This table collects density of states near the Fermi level and net spin moment per atom for 7 films with (010) faces, all obtained from r2SCAN+rVV10 calculations in VASP 6.6.1. Before these calculations, all structures had been relaxed with PBEsol.

| crystal | crystal structure | film | DOS within 0.2 eV of the Fermi level (states/eV per atom) | net moment per atom (μB) |
|---|---|---|---|---|
| FeB4(010) | Pnnm | 5.3 Å | 0.3 | 0.20 |
| TiTaO4(010) | Cmmm | 6.7 Å | 0.2 | 0.17 |
| Fe3Te4Se2(010) | – | 9 Å, Se at the surface | 0.6 | 0.49 |
| FeTe2(010) | – | 9 Å, Te at the surface | 0.4 | 0.44 |
| Hf2VCN2(010) | Imm2 | 6.6 Å | 0.2 | 0.11 |
| FeSb2(010) | Pnnm | 16.1 Å | 0.5 | 0.46 |
| VW2Si6(010) | Immm | 3.9 Å | 1.0 | 0.23 |

Crystals with a larger net spin moment per atom mostly have a higher density of states near the Fermi level as well. The tendency does not hold for FeSb2(010) and VW2Si6(010). Although FeSb2(010) has the larger net spin moment per atom, 0.46 μB against 0.23 μB, its density of states near the Fermi level of 0.5 states/eV per atom is lower than the 1.0 states/eV per atom of VW2Si6(010).